Calculated distance to the site's neighbours and change in volume per atom for point defects in crystals that contain molybdenum

The distance to the site's neighbours and change in volume per atom shown here were obtained from rev-vdW-DF2 calculations in VASP for 17 point defects in crystals that contain molybdenum.

```
crystal      crystal structure                                            defect  mean distance to neighbours (Å)  change in volume (%)
Mo4Se7S                    R3m                         N-doped, cell of 24 atoms                           1.9969                −2.063
W2Mo2Te5Se3               P3m1                                          6.67% As                           2.5518                −1.468
TiMoS4                   P-6m2                        Re-doped, cell of 24 atoms                           2.4084                −1.320
Mo2Se3S                   P3m1                                          8.33% As                           2.5284                −0.995
NbMoTeSe3                 P3m1                         S-doped, cell of 24 atoms                           2.4436                −0.800
WMoSe4                   P-6m2                         V-doped, cell of 24 atoms                           2.4962                −0.678
Ta3MoSe8                    Cm                                           6.25% P                           2.4528                −0.570
MoTe2                 P6_3/mmc                                           6.25% I                           2.7723                −0.271
MoTeS                     P3m1                                           8.33% V                           2.5245                −0.150
NbMoSe2S2                P-6m2                         W-doped, cell of 24 atoms                           2.5422                 0.073
TaMoTe2Se2                P3m1  25% Bi, +1.2% biaxial strain in the (0001) plane                           2.9737                 0.120
Mo2Te3Se                  P3m1                                          16.7% Bi                           2.9598                 0.148
Mo2TeSe2S                 P3m1                        Bi-doped, cell of 24 atoms                           2.9054                 0.267
VMo3Te6S2                 Pmm2                                          8.33% Bi                           2.8884                 0.337
WMo3Te8                  P-6m2                        Al-doped, cell of 36 atoms                           2.8059                 0.883
W3MoSe6S2                 P3m1                                            25% Br                           2.7027                 1.381
Mo4Te7S                   P3m1                        Sb-doped, cell of 36 atoms                           2.8614                 2.979
```

When the crystals were compared, those with a larger change in volume per atom mostly also had a larger distance to the site's neighbours. The trend was broken by Ta3MoSe8 with 6.25% P and W2Mo2Te5Se3 with 6.67% As: although the change in volume per atom of Ta3MoSe8 with 6.25% P (−0.570 %) was larger than that of W2Mo2Te5Se3 with 6.67% As (−1.468 %), its distance to the site's neighbours (2.4528 Å) was smaller than that of W2Mo2Te5Se3 with 6.67% As (2.5518 Å). Another exception was W3MoSe6S2 with 25% Br compared with TaMoTe2Se2 with 25% Bi. With 1.381 %, W3MoSe6S2 with 25% Br had the larger change in volume per atom (against 0.120 % for TaMoTe2Se2 with 25% Bi), yet we obtained a smaller distance to the site's neighbours for W3MoSe6S2 with 25% Br, 2.7027 Å against 2.9737 Å. Sb-doped Mo4Te7S came out with the largest change in volume per atom, 2.979 %, and N-doped Mo4Se7S with the smallest change in volume per atom, −2.063 %.